### Calculated minimum direct gap, ionisation energy and electron affinity for films with (110) faces that contain arsenic

I ran HSE06@PBE calculations in GPAW for 10 films with (110) faces that contain arsenic. The table gives their minimum direct gap, ionisation energy and electron affinity. The structures were not relaxed with the method used here. That step was done with r2SCAN.

| crystal | crystal structure | film | minimum direct gap (eV) | ionisation energy (eV) | electron affinity (eV) |
|---|---|---|---|---|---|
| GaAs(110) | zinc blende | 22.0 Å | 1.468 | 5.247 | 3.78 |
| MgSnAs2(110) | I-42d | 8.6 Å | 1.747 | 5.537 | 4.05 |
| Al2SbAs(110) | – | 9 Å, As at the surface | 1.598 | 5.317 | 3.80 |
| BAs(110) | zinc blende | 11.8 Å | 2.070 | 5.479 | 4.54 |
| Al2AsP(110) | Pmn2_1 | 13.6 Å | 2.471 | 5.900 | 3.57 |
| BeSiAs2(110) | I-42d | 7.5 Å | 1.697 | 5.577 | 4.42 |
| AlAs(110) | zinc blende | 12.2 Å | 2.305 | 5.741 | 4.02 |
| AlGa2As3(110) | Cmc2_1 | 11.8 Å | 2.088 | 5.493 | 3.54 |
| LiMgAs(110) | half-Heusler | 11.0 Å | 2.061 | 4.964 | 2.90 |
| YAsO4(110) | I4_1/amd | 7.5 Å | 5.488 | 8.863 | 3.37 |

Crystals with a larger minimum direct gap mostly have a higher ionisation energy as well. It is a tendency, not a strict rule. Compare BAs(110) with BeSiAs2(110). BAs(110) has the larger minimum direct gap of the two, 2.070 eV against 1.697 eV. Its ionisation energy is still lower, 5.479 eV against 5.577 eV. Likewise, LiMgAs(110) and Al2SbAs(110) do not follow it. For minimum direct gap, LiMgAs(110) comes out at 2.061 eV and Al2SbAs(110) at 1.598 eV, so LiMgAs(110) has the larger minimum direct gap. For ionisation energy, LiMgAs(110) gives 4.964 eV and Al2SbAs(110) gives 5.317 eV, so the ionisation energy of LiMgAs(110) is lower. The minimum direct gap of YAsO4(110) is the largest here, 5.488 eV. The minimum direct gap of GaAs(110) is the smallest, 1.468 eV.